Band gap and formation energy of crystals that contain tin from calculation

We calculated the band gap and formation energy of 14 crystals that contain tin with PBE, using ABINIT, and collect the results in the table below. Unlike the other columns, the mean atomic mass does not result from the calculations and is obtained from the formula alone.

| crystal | structure | mean atomic mass (u) | band gap (eV) | formation energy (eV/atom) |
|---|---|---|---|---|
| Ge3Sn2C3 | P3m1 | 61.4 | 0.000 | 0.407 |
| SiSn | NiAs type | 73.4 | 0.000 | 0.403 |
| CoCu2Sn | P4/mmm | 76.2 | 0.000 | 0.084 |
| Cu3Sn | Cu3Au type | 77.3 | 0.000 | 0.051 |
| Hf3SnC4 | P-43m | 87.8 | 0.574 | −0.016 |
| SiGe3Sn2N8 | Pm | 42.5 | 1.261 | −0.045 |
| SrSnN2 | P4/nmm | 58.6 | 0.535 | −0.238 |
| Pt3Sn | Cu3Au type | 176.0 | 0.000 | −0.383 |
| ZrSi2GeSn2N8 | Pm | 40.7 | 1.314 | −0.401 |
| SnCO4 | Cc | 32.5 | 1.670 | −1.147 |
| Hf5SnN8 | F-43m | 80.2 | 0.895 | −1.323 |
| HfGe2SnO8 | C222 | 47.5 | 1.874 | −1.955 |
| Li2WSnO6 | R3 | 41.2 | 2.635 | −1.984 |
| HfTi2SnO8 | P3m1 | 43.4 | 3.688 | −2.627 |

For the majority of entries, a crystal whose formation energy is higher than that of another has a smaller band gap. This trend is not without exceptions. Hf3SnC4 has a higher formation energy than Pt3Sn (−0.016 eV/atom against −0.383 eV/atom), yet its band gap is larger (0.574 eV against 0.000 eV). ZrSi2GeSn2N8 and Hf5SnN8 provide another counterexample, since ZrSi2GeSn2N8 combines the higher formation energy of the two (−0.401 eV/atom vs. −1.323 eV/atom) with a band gap that is larger than that of Hf5SnN8 (1.314 eV vs. 0.895 eV).